We look at 14 crystals that contain oxygen in this table. The band gaps were calculated with optB88-vdW, using VASP 6.6.1. Before these calculations, the structures had been relaxed with LDA. Unlike the other columns, the mean atomic mass depends only on the formula.

| crystal | band gap (eV) | mean atomic mass (u) |
|---|---|---|
| Ba2ScTaO6 (P4/mmm) | 1.085 | 59.7 |
| Ca2TaBiO6 (I4/m) | 2.479 | 56.6 |
| Sr2TiBiO6 (P4/mmm) | 0.000 | 52.8 |
| Sr2TiNbO6 (P4/mmm) | 0.000 | 41.2 |
| LaNbSiGeO8 (I-4m2) | 2.585 | 38.4 |
| LiNbMnO4 (Imma) | 0.000 | 31.3 |
| CsTiSeO (Pmm2) | 0.000 | 68.9 |
| YNbSiGeO8 (I-4m2) | 3.042 | 34.2 |
| Sr2TiTaO6 (P4/mmm) | 0.000 | 50.0 |
| InGaZnO4 (R3m) | 1.413 | 44.8 |
| LiNbCrO4 (Imma) | 0.000 | 30.8 |
| BaCaHf2O6 (P4mm) | 3.601 | 63.0 |
| Li2TaNbO6 (R-3) | 2.987 | 38.4 |
| BaCaHf2O6 (I4mm) | 3.832 | 63.0 |

There is no clear link between the band gap and the mean atomic mass here. The 3 crystals that contain calcium have a mean band gap of 3.304 eV. For the others the mean is 1.010 eV.